# Lattice parameter c, elastic constant C12 and basal-plane phonon-limited resistivity at 300 K of crystals of space group R-3m that contain nitrogen

The table lists 8 crystals of space group R-3m that contain nitrogen with their lattice parameter c, elastic constant C12 and basal-plane phonon-limited resistivity at 300 K. All values come from PBEsol calculations run in the unnamed plane-wave code.

| crystal | c (Å) | C12 (GPa) | basal-plane phonon-limited resistivity at 300 K (μΩ cm) |
|---|---|---|---|
| InCd2N | 21.788 | 47.45 | 34 |
| Hf2AlN | 21.487 | 68.20 | 21 |
| Zn2InN | 20.217 | 70.99 | 27 |
| LaHfN2 | 17.587 | 88.30 | 14 |
| YZrN2 | 16.364 | 108.01 | 13 |
| LuZrN2 | 16.049 | 110.63 | 12 |
| ScZrN2 | 15.621 | 117.50 | 11 |
| ScTiN2 | 15.048 | 125.15 | 14 |

In the table, InCd2N has the highest basal-plane phonon-limited resistivity at 300 K. That value is 34 μΩ cm. At the other end sits ScZrN2, with 11 μΩ cm. Now compare the basal-plane phonon-limited resistivity at 300 K with the lattice parameter c. Crystals whose basal-plane phonon-limited resistivity at 300 K is higher mostly have a larger lattice parameter c too. This is a tendency, not a strict rule. Not every pair follows this. For ScTiN2, the basal-plane phonon-limited resistivity at 300 K is 14 μΩ cm, above the 12 μΩ cm of LuZrN2. But the lattice parameter c of ScTiN2 is 15.048 Å, which is smaller than the 16.049 Å of LuZrN2. Group the crystals. The 3 that contain zirconium have a mean basal-plane phonon-limited resistivity at 300 K of 12 μΩ cm. The remaining ones have a mean of 22 μΩ cm.